Calculated values of minimum direct gap, electron affinity and ionisation energy are given below for 7 sheets that contain oxygen. All were obtained with PBE using CP2K 2026.2. The geometries used here had been relaxed with PBE+D3(BJ).

```
crystal,form,minimum direct gap (eV),electron affinity (eV),ionisation energy (eV)
NbIBrO,2 layers,0.891,4.800,5.554
WMoO4,5 layers,1.453,5.493,6.331
WO2,4 layers,1.605,5.346,6.444
PtO2,"turned 180°, O over O",1.984,5.365,6.887
TaVO5,2 layers,2.152,6.838,8.651
Nb2O5,2 layers,2.815,6.545,9.285
CdMoTeO6,2 layers,3.183,5.198,8.309
```

Of all entries, the minimum direct gap is largest for CdMoTeO6 (3.183 eV) and smallest for NbIBrO (0.891 eV). Crystals with a larger minimum direct gap tend to have a higher ionisation energy as well. Against this trend, the ionisation energy of CdMoTeO6 (8.309 eV) is lower than that of TaVO5 (8.651 eV), even though the minimum direct gap of CdMoTeO6 (3.183 eV) is larger than that of TaVO5 (2.152 eV).